Listed here are the elastic constant C44, band gap and volume per atom of 7 crystals of space group R3m. All values were obtained from PBE+D3(BJ) calculations run in VASP.

| crystal | C44 (GPa) | band gap (eV) | volume per atom (Å³) |
|---|---|---|---|
| MoS2 | 23 | 0.772 | 17.169 |
| Mo2TeSeS2 | 23 | 0.415 | 19.359 |
| InSbSe3 | 13 | 0.363 | 25.698 |
| NbSbN2Cl2 | 9 | 0.000 | 17.342 |
| Al2PBr | 6 | 0.665 | 25.599 |
| Ga2PBr | 5 | 1.229 | 26.015 |
| In2PBr | 4 | 1.154 | 32.167 |

A larger volume per atom mostly goes together with a lower elastic constant C44 in this table. Exceptions exist, such as Mo2TeSeS2 compared with NbSbN2Cl2. The volume per atom of Mo2TeSeS2 (19.359 Å³) is larger than that of NbSbN2Cl2 (17.342 Å³), but its elastic constant C44 (23 GPa) is higher than 9 GPa. The mean elastic constant C44 is 5 GPa for the 3 crystals that contain bromine and 17 GPa for all others in the table.